# Density and lattice parameter a of crystals of space group R-3c

Using SIESTA 5.4.2 with WC, we computed the density and lattice parameter a of 8 crystals of space group R-3c. The results are listed in the table.

| crystal | density (g/cm³) | a (Å) |
|---|---|---|
| Al2O3 | 3.92 | 4.79 |
| Ga2O3 | 6.30 | 5.04 |
| Ti2O3 | 4.67 | 5.06 |
| Rh2O3 | 8.00 | 5.14 |
| ScInO3 | 5.62 | 5.52 |
| In2O3 | 7.07 | 5.57 |
| LaTiO3 | 6.46 | 5.58 |
| CuPd2Sn3 | 8.89 | 7.15 |

CuPd2Sn3 had the highest density of all the crystals, 8.89 g/cm³, whereas the density of Al2O3 was the lowest, 3.92 g/cm³. I found that a higher density usually went together with a larger lattice parameter a. The trend was broken by Rh2O3 and LaTiO3: although the density of Rh2O3 (8.00 g/cm³) was higher than that of LaTiO3 (6.46 g/cm³), its lattice parameter a (5.14 Å) was smaller than that of LaTiO3 (5.58 Å).